Minimum direct gaps in crystals of space group R-3m

For this comparison I took 9 crystals of space group R-3m and calculated their minimum direct gaps with PW91, using GPAW. The atomic positions and cells had been relaxed with PBEsol before I ran these calculations. The mean atomic mass in the table follows from the formula alone, not from any calculation.

```
crystal  mean atomic mass (u)  minimum direct gap (eV)
LuTeF                     107                      0.8
LuSeF                      91                      2.5
CsLaCl4                    69                      4.2
MgSiN2                     20                      5.2
CsZnCl3                    61                      3.2
LuOF                       70                      3.6
TlPF6                      44                      6.3
HfSnO4                     60                      2.9
LuSF                       75                      3.1
```

The minimum direct gaps range from 0.8 eV for LuTeF up to 6.3 eV for TlPF6. Crystals with a larger minimum direct gap mostly turn out to have a lower mean atomic mass. The tendency does not hold for LuOF compared with HfSnO4. Although the minimum direct gap of LuOF is larger (3.6 eV against 2.9 eV), its mean atomic mass, 70 u, is higher than the 60 u of HfSnO4.